Crystals that contain sodium: maximum atomic spin moment, formation energy and volume per atom

Calculations with PBE+U in VASP give the maximum atomic spin moment, formation energy and volume per atom shown here. The set holds 8 crystals that contain sodium. The formula fixes the mean atomic mass. It is not an output of the calculations.

```
crystal      structure  max. spin moment of an atom (μB)  formation energy (eV/atom)  volume per atom (Å³)  mean atomic mass (u)
NaVGeO4           Pnma                               1.9                       −2.26                  12.0                 30.08
NaNi2F6         P4_2nm                               2.3                       −2.31                  12.1                 28.26
Na2CoS2O6         C2/m                               2.7                       −1.81                  12.4                 24.09
NaCo2F7           C2/c                               3.2                       −2.39                  12.6                 27.38
Na2LiFe6F18       P321                               4.4                       −2.73                  12.2                 27.04
Na2MgFeF7         Imma                               4.4                       −3.15                  13.0                 23.56
RbNaMnO2          Cccm                               4.5                       −1.67                  17.2                 39.08
Na3LiEu2Si8       Ima2                               6.7                       −0.16                  23.5                 43.18
```

Maximum atomic spin moment and volume per atom tend to move together. Where the maximum atomic spin moment is larger, the volume per atom is mostly larger. Take Na2LiFe6F18 and NaCo2F7. Na2LiFe6F18 has the larger maximum atomic spin moment, 4.4 μB against 3.2 μB. But its volume per atom is smaller, 12.2 Å³ against 12.6 Å³. At the top of the range is Na3LiEu2Si8, with the largest maximum atomic spin moment: 6.7 μB. At the bottom is NaVGeO4, with 1.9 μB.